Crystals of space group P3m1 that contain selenium, calculated minimum direct gap and lattice parameter a

For 8 crystals of space group P3m1 that contain selenium, the minimum direct gap and lattice parameter a were calculated with PBE+D3(BJ) in CP2K. The values are given below.

\begin{tabular}{lrr}
\hline
crystal & minimum direct gap (eV) & a (Å) \\
\hline
Zn3Te2Se & 0.6 & 4.227 \\
Cd2TeSe & 0.2 & 4.477 \\
HgPbSe2 & 0.7 & 4.380 \\
Zn2SeS & 1.5 & 3.902 \\
Al4Se3S & 2.2 & 3.686 \\
GaIn3TeSe3 & 0.3 & 4.051 \\
Zn8Se3S5 & 1.4 & 3.883 \\
Zn3Se2S & 1.4 & 3.944 \\
\hline
\end{tabular}

The minimum direct gap ranges from 0.2 eV for Cd2TeSe to 2.2 eV for Al4Se3S. A tendency is seen for the minimum direct gap to be smaller in crystals whose lattice parameter a is larger. An exception is HgPbSe2: its lattice parameter a is larger than that of GaIn3TeSe3 (4.380 Å against 4.051 Å), yet its minimum direct gap is larger (0.7 eV against 0.3 eV). A mean minimum direct gap of 1.6 eV is found for the 4 crystals that contain sulfur, against 0.4 eV for the rest.